Calculations with PBE in the unnamed code have now been completed for 8 point defects in crystals that contain carbon, and the table presents the resulting distance to the site's neighbours, change in volume per atom and maximum gap near the Fermi level.

```
crystal  crystal structure                                                             defect  mean distance to neighbours (Å)  change in volume (%)  max. gap near the Fermi level (eV)
SiC                 P6_3mc                                                            4.17% P                           1.8440                 -0.42                                 1.7
SiSn3C4               Amm2                                                            16.7% B                           1.8469                 -1.06                                 0.9
GeC               wurtzite                                          P-doped, cell of 48 atoms                           1.8488                 -0.63                                 2.3
HfSiC2                P3m1                                         Ga-doped, cell of 32 atoms                           2.0943                  1.15                                 0.9
Si4SnC5                R3m                                         Sb-doped, cell of 70 atoms                           2.1263                  1.30                                 1.0
Si5GeC4                I-4                                         In-doped, cell of 40 atoms                           2.2284                  2.41                                 0.9
HfC                 P6_3mc                                          P-doped, cell of 32 atoms                           2.4681                  2.57                                 0.6
LiC                   Immm  Ca-doped, −1% biaxial strain in the (001) plane, cell of 64 atoms                           2.5321                  1.82                                 3.0
```

On the whole, change in volume per atom and distance to the site's neighbours move in the same direction across the table, although individual crystals depart from this. One departure from the trend concerns SiC with 4.17% P and SiSn3C4 with 16.7% B. With a change in volume per atom of -0.42 %, SiC with 4.17% P lies above SiSn3C4 with 16.7% B at -1.06 %, but its distance to the site's neighbours, 1.8440 Å, is smaller than that of SiSn3C4 with 16.7% B, 1.8469 Å. The values of change in volume per atom are bounded by those of P-doped HfC and SiSn3C4 with 16.7% B, at 2.57 % and -1.06 % respectively.